**Results for crystals that contain oxygen: formation energy and band gap**

For 13 crystals that contain oxygen, the formation energy and band gap were calculated with PBEsol, using the unnamed plane-wave code. The results are given in the table below. The mean atomic masses are obtained from the formulas, not from the calculations.

```
crystal            mean atomic mass (u)  formation energy (eV/atom)  band gap (eV)
TaGaO4 (C2/m)                        52                      -2.497            4.2
ScAl2InO6 (I-42m)                    31                      -2.670            1.7
MgZnSn2O6 (R3)                       42                      -1.873            2.0
BaSrAgSbO6 (I-4)                     55                      -1.782            0.9
V4In2BO (P-3m1)                      58                      -0.554            0.0
SiGe3O8 (P3m1)                       31                      -1.841            3.4
MnAl2O4 (spinel)                     25                      -2.603            2.3
AlGaAu2O4 (R-3m)                     69                      -1.571            0.2
ZrTiSnPbO6 (Pmm2)                    56                      -2.439            1.5
ZrHfNb2O8 (C222)                     49                      -2.958            0.0
Sr3GaO (Pm-3m)                       70                      -1.270            0.0
Ir3SnO8 (Immm)                       69                      -1.040            0.0
TeO2 (P4_12_12)                      53                      -1.062            2.9
```

The mean atomic mass broadly follows the formation energy: where the formation energy is higher, the mean atomic mass is mostly higher too. One exception concerns V4In2BO and Sr3GaO. The formation energy is higher for V4In2BO (-0.554 eV/atom) than for Sr3GaO (-1.270 eV/atom), while the mean atomic mass of V4In2BO, at 58 u, is lower than that of Sr3GaO, at 70 u. The tendency is also not followed by SiGe3O8 relative to TaGaO4. At -1.841 eV/atom, the formation energy of SiGe3O8 is higher than that of TaGaO4 (-2.497 eV/atom), whereas the mean atomic mass of SiGe3O8, at 31 u, is lower than that of TaGaO4, at 52 u. The highest formation energy in the table belongs to V4In2BO, at -0.554 eV/atom, and the lowest to ZrHfNb2O8, at -2.958 eV/atom.

It should be noted that PBEsol tends to give band gaps smaller than those measured.